Films with (10-10) faces: work function and surface energy

What follows is a table of 15 films with (10-10) faces. The work function and surface energy in it were calculated at the PBEsol level with VASP.

```
crystal	crystal structure	film	work function (eV)	surface energy (J/m²)
Zr2TiN3(10-10)	P-3m1	8.2 Å	3.67	2.93
Al4NiIr2Ru(10-10)	R-3m	4.8 Å	4.83	2.56
HfNi2Sb(10-10)	P6_3/mmc	10.8 Å	3.90	2.30
WMoN2(10-10)	P-3m1	9.8 Å	4.52	2.25
NiPd(10-10)	R-3m	4.6 Å	5.04	2.03
Ni6Ge2P(10-10)	P-62m	21.2 Å	4.85	1.85
AlCo(10-10)	R-3m	4.6 Å	4.36	1.76
Sc2Al(10-10)	P6_3/mmc	4.2 Å	3.47	1.59
Pt2Ge(10-10)	P-62m	11.8 Å	5.18	1.58
TiSi(10-10)	NiAs type	11.8 Å	4.33	1.49
Mg2Sc(10-10)	P6_3/mmc	5.5 Å	3.55	0.92
AuPdSn2(10-10)	P-3m1	10.8 Å	4.33	0.90
Zn(10-10)	hcp	13.6 Å	4.35	0.84
In3Ag2(10-10)	P-3m1	12.2 Å	4.23	0.75
In(10-10)	hcp	5.8 Å	4.06	0.39
```

If you compare the work function column with the surface energy column, there is no clear pattern between them in this set. Among the 4 crystals that contain nickel, the mean work function is 4.66 eV. The remaining crystals give 4.19 eV.